For 8 point defects in crystals that contain sulfur, we calculated the distance to the site's neighbours and change in volume per atom with r2SCAN+SOC, using the unnamed code. The results are collected in the table below.

```
crystal    crystal structure                      defect  mean distance to neighbours (Å)  change in volume (%)
Cu2ZnSnS4                I-4  Bi-doped, cell of 40 atoms                            2.845                 4.121
HgS              zinc blende                    12.5% Cl                            2.869                 3.877
ScS                rock salt  Te-doped, cell of 32 atoms                            2.824                 2.838
NaLuS2                  R-3m   K-doped, cell of 28 atoms                            2.987                 2.526
TiS                NiAs type                    12.5% Se                            2.560                 2.076
CuInS2                 I-42d                      25% Pt                            2.379                 1.342
NbCu3S4                P-43m  Ti-doped, cell of 32 atoms                            2.270                -0.223
InS                     Pnnm                      25% Te                            2.731                -6.087
```

K-doped NaLuS2 has the largest distance to the site's neighbours in the table, at 2.987 Å, and Ti-doped NbCu3S4 has the smallest distance to the site's neighbours, at 2.270 Å. Crystals with a larger distance to the site's neighbours tend to have a larger change in volume per atom as well, though not necessarily without exceptions. K-doped NaLuS2 and Bi-doped Cu2ZnSnS4 run against this pattern. K-doped NaLuS2 has the larger distance to the site's neighbours (2.987 Å vs. 2.845 Å), and still its change in volume per atom, 2.526 %, is smaller than the 4.121 % found for Bi-doped Cu2ZnSnS4. Of the crystals listed, 3 contain copper. Their distance to the site's neighbours averages 2.498 Å, against 2.794 Å for the remaining ones.